Maximum atomic spin moment and surface energy of films with (110) faces

The table below lists the maximum atomic spin moment and surface energy of 19 films with (110) faces, calculated with PBEsol in the unnamed plane-wave code.

\begin{tabular}{lrrrr}
\hline
crystal & crystal structure & film & max. spin moment of an atom (μB) & surface energy (J/m²) \\
\hline
TaAlCo2(110) & Heusler & 6.2 Å & 0.04 & 2.39 \\
In2CoNi(110) & P4/mmm & 6.6 Å & 0.63 & 1.22 \\
MgVO3(110) & Cmcm & 9.3 Å & 0.75 & 1.19 \\
NiPd(110) & P4/mmm & 11.3 Å & 0.90 & 2.09 \\
Al5Co4Pt(110) & P4/mmm & 4.0 Å & 1.08 & 2.34 \\
CoNiRu2(110) & Pmmm & 4.2 Å & 1.09 & 2.39 \\
VO2(110) & P4\_2/mnm & 9.6 Å & 1.27 & 0.57 \\
FeCoB(110) & Fmmm & 7.1 Å & 2.52 & 3.01 \\
Fe2Co3Ni(110) & Pmm2 & 8.1 Å & 2.74 & 2.49 \\
MnAl2Co(110) & P4/mmm & 4.0 Å & 2.80 & 2.29 \\
TiMnRhGe(110) & F-43m & 12.6 Å & 2.80 & 2.19 \\
FeCo(110) & CsCl type & 9.9 Å & 2.83 & 2.67 \\
Fe5Co4Ni(110) & P4/mmm & 7.9 Å & 2.89 & 2.52 \\
FeNi2(110) & I4/mmm & 3.5 Å & 2.90 & 2.66 \\
MnAlCo2(110) & Heusler & 9.9 Å & 3.01 & 2.74 \\
MnCoNiPt(110) & Pmm2 & 6.4 Å & 3.57 & 2.08 \\
Mn2NiPd(110) & P4/mmm & 8.1 Å & 3.76 & 1.88 \\
EuO(110) & rock salt & 7.0 Å & 6.54 & 1.16 \\
EuB6(110) & Pm-3m & 8.8 Å & 6.64 & 3.15 \\
\hline
\end{tabular}

The maximum atomic spin moment ranged from 0.04 μB for TaAlCo2(110) to 6.64 μB for EuB6(110). In this table, the surface energy and the maximum atomic spin moment showed no clear relation to each other. NiPd(110) and MnCoNiPt(110) had nearly the same surface energy (2.09 J/m² and 2.08 J/m²) but clearly different maximum atomic spin moments (0.90 μB and 3.57 μB).